Listed here are 14 crystals that contain yttrium with their maximum zone-centre phonon frequency without LO shift and Poisson's ratio. All values were calculated with SevenNet-0 in SevenNet.

```
crystal          max. phonon at Γ, no LO shift (cm⁻¹)  Poisson's ratio
YScInN3 (Imm2)                                    515             0.29
Na2YSe2F (Cmmm)                                   290             0.29
YCrO3 (R3c)                                       655             0.30
SmYO2F2 (R3m)                                     444             0.30
YAl2GaO6 (R3)                                     689             0.31
Y2O3 (R-3c)                                       557             0.31
YAlO3 (R3m)                                       676             0.32
YTaO4 (Cmmm)                                      771             0.33
Ca2YRuO6 (C2/m)                                   697             0.33
LaYSi2O7 (C2)                                     979             0.33
GdY3Ti4O12 (Pm)                                   528             0.34
Y3Al3In2N8 (Cm)                                   703             0.35
YVRu2 (P4/mmm)                                    268             0.41
YZrHf2 (Pmm2)                                     125             0.44
```

In this set of crystals, the maximum zone-centre phonon frequency without LO shift does not follow the Poisson's ratio in any clear way.